Summary: longitudinal speed of sound, lattice parameter a, Debye temperature and Poisson's ratio of crystals with the Heusler structure

Using GPAW with PBE, I calculated the longitudinal speed of sound, lattice parameter a, Debye temperature and Poisson's ratio of 16 crystals with the Heusler structure, and these are the values.

| crystal | longitudinal speed of sound (km/s) | a (Å) | elastic Debye temperature (K) | Poisson's ratio |
|---|---|---|---|---|
| RbKAu2 | 1.921 | 8.2246 | 110 | 0.267 |
| LiMg2Ag | 4.694 | 6.6788 | 333 | 0.262 |
| LiIn2Pt | 3.536 | 6.6093 | 221 | 0.341 |
| ZrCdCu2 | 4.676 | 6.4046 | 323 | 0.308 |
| ZrCu2Ag | 4.473 | 6.3337 | 274 | 0.367 |
| RuWMo2 | 5.522 | 6.2812 | 355 | 0.351 |
| TiNbRu2 | 5.801 | 6.2552 | 360 | 0.366 |
| FeRu2Sn | 5.556 | 6.2252 | 394 | 0.308 |
| CoRu2Sn | 5.187 | 6.1946 | 343 | 0.345 |
| TaAlRu2 | 6.024 | 6.1851 | 458 | 0.267 |
| LiTaRu2 | 4.976 | 6.1158 | 337 | 0.340 |
| TiAlRu2 | 6.405 | 6.0908 | 465 | 0.307 |
| TaAlFe2 | 6.315 | 5.9206 | 519 | 0.239 |
| Al2CoRu | 6.955 | 5.8778 | 564 | 0.257 |
| Al2CoCu | 6.303 | 5.8460 | 471 | 0.315 |
| MgFeCo2 | 5.863 | 5.8206 | 456 | 0.294 |

Most crystals with a larger lattice parameter a have a lower Debye temperature. One exception is TiNbRu2: its lattice parameter a is larger than that of LiTaRu2 (6.2552 Å against 6.1158 Å), yet its Debye temperature is higher (360 K against 337 K). For the 4 crystals that contain cobalt, the lattice parameter a averages 5.9348 Å, while the others average 6.4437 Å. The lattice parameter a ranges from 5.8206 Å for MgFeCo2 to 8.2246 Å for RbKAu2.